Calculated Poisson's ratio, formation energy and longitudinal speed of sound of crystals of four elements

For 11 crystals of four elements, the table shows Poisson's ratio, formation energy and longitudinal speed of sound. These are results of SevenNet-0 calculations run in SevenNet.

| crystal | structure | Poisson's ratio | formation energy (eV/atom) | longitudinal speed of sound (km/s) |
|---|---|---|---|---|
| Al4CdCuO8 | F-43m | 0.3648 | −2.38 | 7.28 |
| ZrNbCrN3 | Imm2 | 0.3940 | −0.99 | 7.21 |
| SiGeN2O | P2_1 | 0.2142 | −1.14 | 7.17 |
| TiNbAlC | P-6m2 | 0.3291 | −0.67 | 6.52 |
| Zn4SiGeO8 | I-4 | 0.3546 | −1.82 | 6.05 |
| Mn3Al6NiCu2 | P2/m | 0.3295 | −0.32 | 5.48 |
| AlIn2AsP2 | P3m1 | 0.3215 | −0.33 | 4.43 |
| NiPd2IrGe2 | P2_1/m | 0.4293 | −0.43 | 3.89 |
| Zr3HfNb2Zn6 | Cmm2 | 0.4243 | −0.12 | 3.39 |
| Bi4AsIO4 | C2/m | 0.2427 | −0.87 | 2.90 |
| HgSnTeSe | Ima2 | 0.3758 | −0.18 | 1.90 |

Crystals with a higher longitudinal speed of sound mostly have a lower formation energy. Mn3Al6NiCu2 goes against this. Its longitudinal speed of sound is higher than that of Bi4AsIO4 (5.48 km/s against 2.90 km/s), yet its formation energy is higher (−0.32 eV/atom against −0.87 eV/atom).